## Band gaps for a set of crystals of space group Pmmn

For 7 crystals of space group Pmmn, band gaps were calculated with PBE using GPAW 26.7.0. The results are given below. The geometries were taken from a previous relaxation with LDA. Unlike the other columns, the mean atomic mass does not come from the calculations but from the formula.

| crystal | band gap (eV) | mean atomic mass (u) |
|---|---|---|
| Nb2Se5 | 0.00 | 83.0 |
| ZrHfSe4 | 0.22 | 97.6 |
| ZrHfS4 | 0.76 | 66.3 |
| Ta2O5 | 2.01 | 63.1 |
| Nb2O5 | 2.08 | 38.0 |
| KNO3 | 3.09 | 20.2 |
| ZrHfO4 | 4.22 | 55.6 |

The band gap ranges from 0.00 eV for Nb2Se5 to 4.22 eV for ZrHfO4. Crystals with a higher mean atomic mass tend to have a smaller band gap.

Compared with Nb2Se5, ZrHfSe4 has a higher mean atomic mass (97.6 u against 83.0 u) but a larger band gap (0.22 eV against 0.00 eV), contrary to the tendency. Of the crystals listed, 4 contain oxygen. Their mean band gap is 2.85 eV, against 0.33 eV for the others. Going down the group in ZrHfO4 4.22 eV, ZrHfS4 0.76 eV, ZrHfSe4 0.22 eV, the band gap becomes smaller each time.